**Results for crystals that contain titanium: density and mean nearest-neighbour distance**

Calculations with SevenNet-0, carried out in SevenNet, gave the density and mean nearest-neighbour distance of 11 crystals that contain titanium shown in the table.

```
crystal      structure  density (g/cm³)  mean nearest-neighbour distance (Å)
Hf3TiN4          Pm-3m           11.763                                 2.24
Ti2Ta2Nb2C3       C2/m            9.001                                 2.15
ZrHf2TiO8        P-42m            7.849                                 2.00
HfTiSi2         Pmn2_1            7.290                                 2.53
TiTaC              R3m            9.865                                 2.14
TiMoC2           P-6m2            5.720                                 2.09
Li4TiO4           Cmcm            2.494                                 1.90
ZrTi3O8          P-4m2            4.003                                 1.99
HfTiO4          I4_1md            6.854                                 1.98
HfTi2SiO8         Pmmm            5.594                                 1.92
Hf2Ti3N5          C2/m            8.989                                 2.16
```

Of the crystals in the table, HfTiSi2 had the largest mean nearest-neighbour distance (2.53 Å) and Li4TiO4 the smallest mean nearest-neighbour distance (1.90 Å). The mean nearest-neighbour distance tended to be larger where the density was higher, with some exceptions. For TiTaC and HfTiSi2, the relation was reversed: TiTaC had the higher density (9.865 g/cm³, compared with 7.290 g/cm³), yet its mean nearest-neighbour distance (2.14 Å) was smaller than that of HfTiSi2 (2.53 Å).